For 7 crystals that contain tin, the formation energy and effective hole mass were computed at the PBEsol level in VASP and are listed here.

```
crystal             formation energy (eV/atom)  hole mass (mₑ)
Sn5PbC6 (P3m1)                          0.8738           0.129
Zn2SnS3 (P3m1)                         -0.5620           0.508
Sr4Ca4Ge3Sn (Pm)                       -0.6512           0.377
Mg2CdSnO4 (Imm2)                       -1.6855           0.442
SiGeSn2O8 (P-1)                        -1.9766           1.413
Ba3CdSn4O12 (Pmm2)                     -2.0550           1.661
Sr2TiSnO6 (Fm-3m)                      -2.7980           1.073
```

There was a general trend in the table for the formation energy to be lower when the effective hole mass was larger. An exception to this was found in Zn2SnS3 compared with Sr4Ca4Ge3Sn: 0.508 mₑ against 0.377 mₑ for the effective hole mass, which is larger for Zn2SnS3, but -0.5620 eV/atom against -0.6512 eV/atom for the formation energy, which is higher for Zn2SnS3. For the 4 crystals that contain oxygen, the mean formation energy came to -2.1288 eV/atom, compared with -0.1131 eV/atom for the others. The formation energy was highest for Sn5PbC6 (0.8738 eV/atom) and lowest for Sr2TiSnO6 (-2.7980 eV/atom).